## Calculated mean nearest-neighbour distance, elastic constant C11, shear modulus and elastic constant C12 for crystals of space group R-3m

For 9 crystals of space group R-3m, the table gives mean nearest-neighbour distance, elastic constant C11, shear modulus and elastic constant C12. Everything in it was computed with MACE-MPA-0+D3(BJ) in MACE.

| crystal | mean nearest-neighbour distance (Å) | C11 (GPa) | shear modulus (GPa) | C12 (GPa) |
|---|---|---|---|---|
| Bi3SbS6 | 2.73 | 75 | 17 | 25.9 |
| MnBi2Te2Se2 | 2.85 | 63 | 18 | 22.2 |
| Sc2Se3 | 2.64 | 101 | 24 | 20.0 |
| KYS2 | 2.85 | 94 | 30 | 23.7 |
| Li7Ag2N3 | 2.03 | 133 | 40 | 39.7 |
| Li7Cu2N3 | 1.96 | 139 | 44 | 37.3 |
| Li7Au2N3 | 2.02 | 142 | 46 | 37.9 |
| Zr5SiN8 | 2.03 | 318 | 65 | 152.9 |
| Mg3Zn2O5 | 2.12 | 310 | 92 | 103.2 |

Broadly, the crystals with a higher elastic constant C12 are the ones with a higher elastic constant C11, though there are exceptions. It doesn't hold for Bi3SbS6 and Sc2Se3. With 25.9 GPa against 20.0 GPa, Bi3SbS6 has the higher elastic constant C12 of the two, yet its elastic constant C11 (75 GPa) is lower than that of Sc2Se3 (101 GPa). Of all the crystals listed, Zr5SiN8 has the highest elastic constant C12 and Sc2Se3 the lowest elastic constant C12: 152.9 GPa and 20.0 GPa, respectively.